For 9 crystals that contain silicon, the c/a ratio, density and volume per atom given here were calculated with PBEsol, using the unnamed code.

```
crystal  structure    c/a  density (g/cm³)  volume per atom (Å³)
Mg2Si       P4/nmm  1.668             2.15                 19.74
TaSi2       P6_222  1.379             9.18                 14.30
SiO2        P6_322  1.699             2.09                 15.89
NbSi2       P6_422  1.379             5.74                 14.38
LaPtSi      I4_1md  3.418             9.28                 21.59
Co2Si       P4/nmm  1.672             7.34                 11.01
LaPt3Si       P4mm  1.335            13.66                 18.29
MoSi2       I4/mmm  2.451             6.35                 13.27
Nb5Si3    P6_3/mcm  0.696             7.15                 15.94
```

Of all entries, Nb5Si3 has the smallest c/a ratio at 0.696, and LaPtSi the largest at 3.418. In this table, the density and the c/a ratio show no clear relation to each other. TaSi2 and LaPtSi have nearly the same density, 9.18 g/cm³ and 9.28 g/cm³, but clearly different c/a ratios, 1.379 and 3.418.